**Crystals of space group Pmm2 that contain silicon and their maximum zone-centre phonon frequency without LO shift and minimum optical phonon frequency**

Below are the maximum zone-centre phonon frequency without LO shift and minimum optical phonon frequency of 15 crystals of space group Pmm2 that contain silicon. All values were calculated with PET-OMat-S using UPET.

| crystal | max. phonon at Γ, no LO shift (cm⁻¹) | min. optical phonon at Γ (cm⁻¹) |
|---|---|---|
| HfNiSi2 | 471.5 | -48.3 |
| Si3Sn4Pb | 351.9 | 29.8 |
| Zr2PdPtSiGe | 281.2 | 103.6 |
| ZrV2MoSi4 | 418.6 | 69.9 |
| ZrCo3Si4 | 465.8 | -35.8 |
| HfNbW2Si4 | 409.4 | 44.5 |
| HfTa3Si4 | 387.1 | 13.7 |
| ZrTi3Si2Ge2 | 342.6 | 24.3 |
| HfTi2MoSi4 | 386.6 | 37.7 |
| Zr2HfTaSi4 | 372.0 | -52.1 |
| TiSiSnC | 797.3 | 30.6 |
| Co5Ru3Si2Ge2 | 418.4 | -119.5 |
| Si5Ge2PbC4 | 685.3 | 71.9 |
| Si3Ge5 | 448.7 | 82.5 |
| Zr3Hf2Ti3Si8 | 372.7 | -85.0 |

The minimum optical phonon frequency is highest for Zr2PdPtSiGe and lowest for Co5Ru3Si2Ge2, with values of 103.6 cm⁻¹ and -119.5 cm⁻¹. As far as this table goes, the minimum optical phonon frequency and the maximum zone-centre phonon frequency without LO shift look unrelated. In the table above, a negative frequency stands for an imaginary one. Any imaginary frequency means the structure is not stable in this form.